# Crystals that contain zirconium: calculated mean nearest-neighbour distances

For 11 crystals that contain zirconium, the mean nearest-neighbour distances listed here were calculated with revPBE, using SIESTA. Mean atomic masses are taken from the formula rather than from the calculations.

```
crystal       structure  mean atomic mass (u)  mean nearest-neighbour distance (Å)
ZrHfPb2O6        P4/mmm                    78                                 2.27
ZrHfN2            P-6m2                    74                                 2.29
ZrHfN2             P3m1                    74                                 2.29
ZrTaNb2N4           R3m                    64                                 2.22
ZrSi          CsCl type                    60                                 2.89
Zr2HfTiNb2N6       Amm2                    57                                 2.21
ZrTiNbN3           I4mm                    46                                 2.16
ZrHfGe2O8           I-4                    45                                 1.88
ZrHfTi6N8          Amm2                    42                                 2.15
ZrMoO5               Pm                    38                                 1.90
ZrSi3O8             R3m                    25                                 1.66
```

Of the crystals listed, ZrSi has the largest mean nearest-neighbour distance, 2.89 Å, and ZrSi3O8 the smallest, 1.66 Å. A larger mean nearest-neighbour distance is, for the most part, accompanied by a higher mean atomic mass. Against this tendency, ZrSi has a larger mean nearest-neighbour distance than ZrHfPb2O6 (2.89 Å against 2.27 Å) but a lower mean atomic mass (60 u against 78 u).